Crystals of space group I4_1md that contain silicon, with lattice parameter a and band gap

Listed: lattice parameter a and band gap of 7 crystals of space group I4_1md that contain silicon, computed with PBE in CP2K 2026.2.

| crystal | a (Å) | band gap (eV) |
|---|---|---|
| HfSiO4 | 6.42 | 3.25 |
| SiGeO4 | 6.18 | 2.42 |
| SnSiO4 | 6.48 | 1.82 |
| TiSiO4 | 6.24 | 1.52 |
| LaAlSi | 4.33 | 0.00 |
| LaPtSi | 4.31 | 0.00 |
| LaNiSi | 4.21 | 0.00 |

A tendency is seen: as the band gap rises, the lattice parameter a mostly rises with it. The trend is not followed by HfSiO4 and SnSiO4. The band gap of HfSiO4 is larger (3.25 eV, against 1.82 eV for SnSiO4), while the lattice parameter a of HfSiO4, at 6.42 Å, is smaller than the 6.48 Å of SnSiO4. The 3 crystals that contain lanthanum have a mean band gap of 0.00 eV, the others a mean of 2.25 eV.